For 11 crystals that contain indium, we calculated the band gap, formation energy and effective hole mass with PBE, running VASP 6.6.1. Here is what came out. Unlike the other columns, the mean atomic mass comes straight from the formula rather than from the calculations.

| crystal | structure | band gap (eV) | formation energy (eV/atom) | mean atomic mass (u) | hole mass (mₑ) |
|---|---|---|---|---|---|
| In3BiO6 | R3 | 1.74 | -1.4462 | 65 | 2.58 |
| Al2Ga5InN8 | Cm | 1.63 | -0.5995 | 39 | 0.59 |
| ScInO3 | I4/mcm | 1.49 | -1.9449 | 42 | 0.82 |
| YSc2In2N5 | Cm | 1.23 | -0.9508 | 48 | 0.51 |
| Y4AlInN6 | Pmmn | 0.95 | -1.1635 | 48 | 0.44 |
| Al2In3BN6 | P31m | 0.78 | -0.2939 | 41 | 0.36 |
| Sc4InN5 | C2/m | 0.75 | -1.4441 | 36 | 0.51 |
| AlGa2In3P6 | P3m1 | 0.47 | -0.3198 | 58 | 0.22 |
| AlIn7As2P6 | C2 | 0.45 | -0.2742 | 73 | 0.10 |
| Sc6InN7 | Immm | 0.39 | -1.5767 | 34 | 0.40 |
| AlGa2In3N6 | P3m1 | 0.30 | -0.2487 | 50 | 0.18 |

The effective hole mass is largest for In3BiO6 and smallest for AlIn7As2P6, with values of 2.58 mₑ and 0.10 mₑ. Where the effective hole mass is larger, the band gap is usually larger too.

Compare Sc6InN7 with AlGa2In3P6. The effective hole mass is larger for Sc6InN7 (0.40 mₑ against 0.22 mₑ), but the band gap of Sc6InN7 is smaller (0.39 eV against 0.47 eV). The 6 crystals that contain aluminium have a mean effective hole mass of 0.32 mₑ, compared with 0.96 mₑ for the rest.

The PBE band gaps should be read as on the small side, since they are usually below measured ones.